Below are 10 crystals that contain silver. Their volume per atom and longitudinal speed of sound were calculated using PET-OMAD-S as implemented in UPET.

```
crystal                volume per atom (Å³)  longitudinal speed of sound (km/s)
K3NaAg8S6 (Cm)                        21.55                                3.06
Ag2SiO3 (Cmcm)                        14.20                                4.36
Ag2F (CdI2 type)                      14.34                                3.88
AlAgSiTe3Se (P1)                      28.18                                3.31
MgAgBi (half-Heusler)                 24.33                                3.05
LaAgPb5 (P4/mmm)                      28.97                                2.28
Ag2W3O9 (P-3m1)                       12.38                                6.43
CuAgHgSnS4 (I-4)                      22.28                                3.86
Y3InAg2 (P-3m1)                       23.86                                3.77
Cu6Ag (C2/m)                          12.12                                4.64
```

The highest longitudinal speed of sound belongs to Ag2W3O9 (6.43 km/s), the lowest longitudinal speed of sound to LaAgPb5 (2.28 km/s). The volume per atom generally runs against the longitudinal speed of sound: where one is higher, the other is usually smaller. One exception is Y3InAg2, whose longitudinal speed of sound of 3.77 km/s is higher than the 3.06 km/s of K3NaAg8S6, whilst its volume per atom, 23.86 Å³, is larger than 21.55 Å³. Although their longitudinal speeds of sound are close, at 3.88 km/s for Ag2F and 3.86 km/s for CuAgHgSnS4, the volumes per atom differ clearly: 14.34 Å³ against 22.28 Å³.